# Calculated bulk modulus and formation energy for crystals of 5 elements

For 18 crystals of 5 elements, the bulk modulus and formation energy were obtained from MACE-MPA-0 calculations carried out in MACE, and the results are compiled below.

| crystal | bulk modulus (GPa) | formation energy (eV/atom) |
|---|---|---|
| CsRbK2Nb4O12 (I4/mmm) | 159 | -2.5007 |
| YScTaNbO8 (P2) | 136 | -3.2963 |
| Gd2Bi4IClO8 (I4/mmm) | 70 | -2.1239 |
| HfTa2NbCo6Ge2 (P3m1) | 199 | -0.3746 |
| ZrHfGeSnO8 (Pmmm) | 190 | -2.6351 |
| Si2GeSnPbC3 (Pm) | 102 | 0.5429 |
| Ba4BiSb2AsO12 (I4/mmm) | 120 | -2.1095 |
| GaIn5SbAs4P (Pm) | 50 | -0.2083 |
| Mg2Zn2TeSe2S (Fmm2) | 48 | -0.9178 |
| NiPdIr2SiGe3 (Pm) | 152 | -0.4100 |
| TiAlIn2SbAs3 (Cm) | 39 | -0.1776 |
| TaNb2VC2N2 (Pm) | 318 | -0.6091 |
| Ta2VWSi6Ge2 (I4mm) | 177 | -0.3147 |
| BaSrCa2Sb2O (I4mm) | 43 | -1.6928 |
| CoNiPdRuSi8 (Cm) | 160 | -0.3450 |
| SrLi8MgB4O12 (P2/m) | 76 | -2.5174 |
| Al2Ga2In4SbAs7 (Amm2) | 56 | -0.2826 |
| Bi3SbPClO4 (Cm) | 32 | -1.0411 |

Among the crystals listed, TaNb2VC2N2 exhibits the highest bulk modulus, at 318 GPa, while Bi3SbPClO4 exhibits the lowest, at 32 GPa. Within this table, the bulk modulus shows no systematic dependence on the formation energy.